### Calculated volume per atom and density of crystals that contain chromium

Below are 7 crystals that contain chromium. Their volume per atom and density were calculated using r2SCAN as implemented in VASP. Unlike the other columns, the mean atomic mass comes straight from the formula rather than from the calculations.

```json
[
  {"crystal": "CrN", "structure": "WC type", "mean atomic mass (u)": 33, "volume per atom (Å³)": 8.01, "density (g/cm³)": 6.84},
  {"crystal": "CeCr2B2C", "structure": "P4/mmm", "mean atomic mass (u)": 46, "volume per atom (Å³)": 11.61, "density (g/cm³)": 6.62},
  {"crystal": "CeCr2Si2C", "structure": "P4/mmm", "mean atomic mass (u)": 52, "volume per atom (Å³)": 14.28, "density (g/cm³)": 6.05},
  {"crystal": "CrO2", "structure": "fluorite", "mean atomic mass (u)": 28, "volume per atom (Å³)": 8.53, "density (g/cm³)": 5.45},
  {"crystal": "CrN", "structure": "CsCl type", "mean atomic mass (u)": 33, "volume per atom (Å³)": 10.33, "density (g/cm³)": 5.30},
  {"crystal": "CrPTe3", "structure": "cubic perovskite", "mean atomic mass (u)": 93, "volume per atom (Å³)": 29.23, "density (g/cm³)": 5.29},
  {"crystal": "NaCr", "structure": "CsCl type", "mean atomic mass (u)": 37, "volume per atom (Å³)": 25.37, "density (g/cm³)": 2.45}
]
```

In most cases a crystal with a larger volume per atom has a lower density. Not every pair fits. CeCr2B2C has a volume per atom of 11.61 Å³ and CrO2 one of 8.53 Å³, yet the density of CeCr2B2C (6.62 g/cm³) is higher than that of CrO2 (5.45 g/cm³). CeCr2B2C takes up more room per atom than CrO2, yet its mean atomic mass of 46 u, against 28 u, is enough to make it the denser crystal. Of these crystals, CrN (WC type) has the highest density, at 6.84 g/cm³, whilst NaCr has the lowest density, at 2.45 g/cm³.